The table below lists the volume per atom and density of 11 crystals of space group I4mm, calculated at the PET-OMAD-S level with UPET 0.3.1. Mean atomic masses are taken from the formulae rather than from the calculations.

```
crystal      volume per atom (Å³)  density (g/cm³)  mean atomic mass (u)
CrMo2TeO12                  14.41            4.059                 35.22
TiWO5                       17.38            4.255                 44.53
ZrTi2N2O                    10.31            6.201                 38.50
CdSnPbS3                    23.28            6.355                 89.08
MoSiC                       11.65            6.465                 45.35
BaBiBrO2                    22.03            6.909                 91.64
CdSnPbSe3                   25.82            7.237                112.54
CdSnPbTe3                   30.51            7.447                136.85
VW3Si7Ge                    13.37            9.021                 72.64
Ta2Nb5WC2N6                 10.55           11.000                 69.90
Pt4SiGe3                    15.44           13.798                128.29
```

- The largest volume per atom belongs to CdSnPbTe3 (30.51 Å³) and the smallest to ZrTi2N2O (10.31 Å³).
- On the whole, crystals with a higher mean atomic mass also have a larger volume per atom.
- VW3Si7Ge and TiWO5 are an exception: the mean atomic mass of VW3Si7Ge is higher (72.64 u against 44.53 u), but its volume per atom of 13.37 Å³ is smaller than that of TiWO5 (17.38 Å³).
- Splitting the table, the 3 crystals that contain cadmium give a mean volume per atom of 26.54 Å³ and the others 14.39 Å³.